### Density of states near the Fermi level, change in volume per atom and substitution energy across germanium-doped crystals

Each row is one of 8 germanium-doped crystals, with its calculated density of states near the Fermi level, change in volume per atom and substitution energy. The method was PBEsol, and the program was the unnamed code.

```
crystal    crystal structure                                                             defect  DOS within 0.4 eV of the Fermi level (states/eV per atom)  change in volume (%)  substitution energy (eV)
NbN                  WC type                                         Ge-doped, cell of 36 atoms                                                       0.24                 0.210                      4.49
TiFe4Si3              P4/mmm                                         Ge-doped, cell of 32 atoms                                                       0.42                 0.762                      1.22
CoPdSi                 P-62m                                         Ge-doped, cell of 27 atoms                                                       0.81                 0.811                      0.93
CoNiSi4               P4/nmm                                         Ge-doped, cell of 48 atoms                                                       0.20                 0.525                      0.70
WMoSi4                  Imma                                         Ge-doped, cell of 36 atoms                                                       0.13                 0.478                      0.70
NbMo3As4                  Pm  Ge-doped, −1% biaxial strain in the (001) plane, cell of 32 atoms                                                       0.57                 0.144                      0.43
LaGa2PtIr               Cmme                                         Ge-doped, cell of 30 atoms                                                       0.53                −0.169                     −0.30
Nb3In                  Pm-3n                                         Ge-doped, cell of 32 atoms                                                       1.25                −0.972                     −1.28
```

No crystal in the table exceeds Ge-doped NbN in substitution energy, at 4.49 eV. None falls below Ge-doped Nb3In, at −1.28 eV. Crystals with a larger change in volume per atom tend to have a higher substitution energy. Exceptions exist. Take Ge-doped CoPdSi: its change in volume per atom, 0.811 %, is larger than that of Ge-doped NbN, 0.210 %. Yet its substitution energy, 0.93 eV, is lower than that of Ge-doped NbN, 4.49 eV.